Using tblite, the Poisson's ratio and elastic constant C13 of 14 crystals of space group R3m were calculated with GFN1-xTB. The results are tabulated below.

```
crystal     Poisson's ratio  C13 (GPa)
WSeS                   0.20       14.6
B4SbAs2P               0.20       57.8
Ge5Sn4Pb               0.35       43.5
Ga7As5P2               0.27       32.1
Al7As5P2               0.30       39.4
Ga7SbAs5P              0.30       32.7
In7As5P2               0.37       41.3
Al2Ga5As6P             0.27       30.6
Si3Ge4Sn2C             0.36       55.2
Ga5SbAs3P              0.31       33.5
Al3In2P5               0.31       42.0
Ga6BiPO14              0.34       52.0
Al5As3P2               0.30       38.5
B5SbAs2P2              0.19       57.0
```

No consistent tendency links the elastic constant C13 to the Poisson's ratio among the listed crystals. At the top of the range in elastic constant C13 stands B4SbAs2P with 57.8 GPa. At the bottom stands WSeS with 14.6 GPa. No monotonic trend in elastic constant C13 is found down the group in the series Al7As5P2 39.4 GPa, Ga7As5P2 32.1 GPa, In7As5P2 41.3 GPa, in which only one element is varied.